The table below lists the lattice parameter a and band gap of 6 crystals of space group R3, all calculated with r2SCAN+rVV10 in the unnamed plane-wave code.

```
crystal     a (Å)  band gap (eV)
TiZn2GeO6   5.038            3.0
PtIClO8     4.994            0.5
Mg2CdHg3O6  5.944            0.0
YSc3O6      5.437            4.9
TiZn2PbO6   5.250            2.1
TiZn2SnO6   5.181            3.2
```

Mg2CdHg3O6 has the largest lattice parameter a in the table (5.944 Å), and PtIClO8 has the smallest lattice parameter a (4.994 Å). I don't see any clear relation between the band gap and the lattice parameter a in this table. The series TiZn2GeO6 5.038 Å, TiZn2SnO6 5.181 Å, TiZn2PbO6 5.250 Å swaps one element for the next one down its group, and each swap raises the lattice parameter a.

Keep in mind that calculations like these don't tell you whether all of these crystals can actually be made. Some of them exist only on paper.